Below you will find 18 crystals that contain antimony. Their minimum direct gaps were computed with B3LYP in VASP. Before running these calculations, we relaxed all structures with PBEsol. The mean atomic mass does not come out of the calculations but follows from the chemical formula.

```
crystal           structure  mean atomic mass (u)  minimum direct gap (eV)
In2SbAs               P-4m2                   107                      0.4
In3AuSb2Te2           P-4m2                   130                      0.5
AlGaIn2Sb4              R3m                   102                      0.6
TaNb3Sb2As2              Cm                   107                      0.6
In3AgSb2Te2           P-4m2                   119                      0.8
Al3Tl3SbAs2P3          P31m                    88                      1.0
GaSb               wurtzite                    96                      1.1
KIn3Sb2Te2            P-4m2                   110                      1.1
AlIn2Sb3               P3m1                   104                      1.3
Al3Ga2InSb6              Cm                    89                      1.4
Al3InSb4                R3m                    85                      1.8
Al2SbAs               P-4m2                    63                      2.0
Al4SbAs2P               R3m                    51                      2.0
Sb2O5                P2_1/c                    46                      2.1
K3Cu3Sb2               R-3m                    69                      2.4
NbRuSb         half-Heusler                   105                      2.7
TaSbO5                 I4mm                    55                      4.0
Cs2NaSbCl6            Fm-3m                    62                      4.5
```

On the whole, a higher mean atomic mass goes with a smaller minimum direct gap in this table. Expect some exceptions. Compare NbRuSb with Al3Tl3SbAs2P3: NbRuSb has a higher mean atomic mass (105 u versus 88 u), and still its minimum direct gap of 2.7 eV is larger than the 1.0 eV of Al3Tl3SbAs2P3. A further counterexample: KIn3Sb2Te2 has a higher mean atomic mass than AlGaIn2Sb4 (110 u and 102 u), yet the minimum direct gap of KIn3Sb2Te2 is larger, at 1.1 eV against 0.6 eV for AlGaIn2Sb4. The mean atomic mass of TaNb3Sb2As2 (107 u) is very close to that of NbRuSb (105 u). Their minimum direct gap, 0.6 eV and 2.7 eV, is clearly different.

Whether all of these crystals can be made is not something these calculations answer. Some of them exist only on paper so far.